### Calculated maximum gap near the Fermi level, maximum atomic spin moment and outward shift of the neighbours of point defects in crystals that contain chromium

The 9 point defects in crystals that contain chromium considered here were each calculated with PBEsol, using the unnamed code, and their maximum gap near the Fermi level, maximum atomic spin moment and outward shift of the neighbours are collected in the table.

```json
[
  {"crystal": "Li2CrO4", "crystal structure": "Cmcm", "defect": "O vacancy (2-fold site), cell of 27 atoms", "max. gap near the Fermi level (eV)": 1.9, "max. spin moment of an atom (μB)": 0.94, "mean outward shift of neighbours (Å)": 1.319},
  {"crystal": "MgCr2O4", "crystal structure": "I4_1/amd", "defect": "Mg vacancy, cell of 27 atoms", "max. gap near the Fermi level (eV)": 1.3, "max. spin moment of an atom (μB)": 2.17, "mean outward shift of neighbours (Å)": 0.082},
  {"crystal": "Sr2CrClO4", "crystal structure": "Pbcm", "defect": "O vacancy (site 2 of 2), cell of 31 atoms", "max. gap near the Fermi level (eV)": 1.3, "max. spin moment of an atom (μB)": 1.65, "mean outward shift of neighbours (Å)": 0.148},
  {"crystal": "NaCrSe2", "crystal structure": "R-3m", "defect": "Na vacancy, cell of 27 atoms", "max. gap near the Fermi level (eV)": 0.8, "max. spin moment of an atom (μB)": 2.78, "mean outward shift of neighbours (Å)": -0.002},
  {"crystal": "Cr2O3", "crystal structure": "R-3c", "defect": "Cr vacancy, cell of 39 atoms", "max. gap near the Fermi level (eV)": 0.7, "max. spin moment of an atom (μB)": 2.17, "mean outward shift of neighbours (Å)": 0.098},
  {"crystal": "NaCrS2", "crystal structure": "R-3m", "defect": "Cr vacancy, cell of 27 atoms", "max. gap near the Fermi level (eV)": 0.5, "max. spin moment of an atom (μB)": 2.34, "mean outward shift of neighbours (Å)": 0.200},
  {"crystal": "MnCr2O4", "crystal structure": "spinel", "defect": "O vacancy (site 2 of 2), cell of 27 atoms", "max. gap near the Fermi level (eV)": 0.5, "max. spin moment of an atom (μB)": 3.79, "mean outward shift of neighbours (Å)": -0.097},
  {"crystal": "Rb3Cr2Cl9", "crystal structure": "P6_3/mmc", "defect": "Cl vacancy (5-fold site), cell of 27 atoms", "max. gap near the Fermi level (eV)": 0.5, "max. spin moment of an atom (μB)": 3.15, "mean outward shift of neighbours (Å)": 0.084},
  {"crystal": "CrAgS2", "crystal structure": "R3m", "defect": "S-on-Ag antisite, −2% biaxial strain in the (0001) plane, cell of 28 atoms", "max. gap near the Fermi level (eV)": 0.4, "max. spin moment of an atom (μB)": 2.49, "mean outward shift of neighbours (Å)": 0.097}
]
```

On the whole, a larger outward shift of the neighbours is accompanied by a smaller maximum atomic spin moment. One departure from the trend concerns the S-on-Ag antisite in CrAgS2 and the Mg vacancy in MgCr2O4. With 0.097 Å against 0.082 Å, the S-on-Ag antisite in CrAgS2 has the larger outward shift of the neighbours, but its maximum atomic spin moment (2.49 μB) is larger than that of the Mg vacancy in MgCr2O4 (2.17 μB). The O vacancy in Li2CrO4 shows the largest outward shift of the neighbours in the set, 1.319 Å, while the smallest outward shift of the neighbours, −0.097 Å, is found for the O vacancy in MnCr2O4.